# Calculated effective electron mass, volume per atom and effective hole mass for crystals that contain aluminium

This table gives calculated values of the effective electron mass, volume per atom and effective hole mass for 11 crystals that contain aluminium, obtained with PBEsol in VASP.

| crystal | electron mass (mₑ) | volume per atom (Å³) | hole mass (mₑ) |
|---|---|---|---|
| Al3Ga2In2Sb7 (I-4m2) | 0.03 | 30.54 | 0.07 |
| Al3In2SbAs4 (Cm) | 0.06 | 26.09 | 0.13 |
| AlGa2As3 (P6_3mc) | 0.05 | 22.78 | 0.13 |
| Al8As5P3 (Pm) | 0.31 | 21.96 | 0.28 |
| Al3As2P (P6_3mc) | 0.38 | 22.07 | 0.32 |
| AlInP2 (Pmc2_1) | 0.30 | 22.74 | 0.32 |
| ScAlN2 (I4_1/amd) | 0.35 | 9.90 | 0.43 |
| Al2InBN4 (Pm) | 0.29 | 10.44 | 0.76 |
| Al2GaBN4 (Cm) | 0.37 | 9.51 | 0.80 |
| Ba3HfAl2O8 (Cm) | 0.54 | 13.18 | 1.81 |
| LaYAl2O6 (R3) | 0.64 | 11.69 | 1.92 |

With some exceptions, the crystals with larger effective hole masses are those with smaller volumes per atom. Compare Ba3HfAl2O8 (effective hole mass 1.81 mₑ, volume per atom 13.18 Å³) with ScAlN2 (effective hole mass 0.43 mₑ, volume per atom 9.90 Å³). The effective hole mass is larger for Ba3HfAl2O8, but the volume per atom is larger, contrary to the tendency. The volume per atom ranges from 9.51 Å³ for Al2GaBN4 to 30.54 Å³ for Al3Ga2In2Sb7.